Lattice parameter b and bulk modulus of crystals of space group Pm that contain silicon

Calculations with PET-OMat-S, run in UPET, provide the lattice parameter b and bulk modulus of the 9 crystals of space group Pm that contain silicon in the table below.

| crystal | b (Å) | bulk modulus (GPa) |
|---|---|---|
| Si5Sn2Pb | 4.205 | 56.7 |
| Si5Sn3 | 4.100 | 57.9 |
| Si3Ge8C | 3.867 | 72.3 |
| Ni2Pd2SiGe3 | 3.464 | 128.2 |
| ZrHfNi2Si4 | 3.891 | 140.3 |
| Zr2PtWSi4 | 3.697 | 151.9 |
| Co3NiSi3Ge | 3.105 | 172.3 |
| HfNb3Si4 | 3.756 | 177.5 |
| IrRu3Si4 | 2.980 | 219.2 |

The lattice parameter b and the bulk modulus tend to move in opposite directions: a larger lattice parameter b usually comes with a lower bulk modulus. HfNb3Si4 runs against this tendency: its lattice parameter b is larger than that of Ni2Pd2SiGe3 (3.756 Å against 3.464 Å), yet its bulk modulus is higher (177.5 GPa against 128.2 GPa). A similar lattice parameter b, 3.867 Å for Si3Ge8C and 3.891 Å for ZrHfNi2Si4, does not bring a similar bulk modulus. The values are 72.3 GPa and 140.3 GPa. Of all entries, Si5Sn2Pb has the largest lattice parameter b, at 4.205 Å, and IrRu3Si4 the smallest lattice parameter b, at 2.980 Å.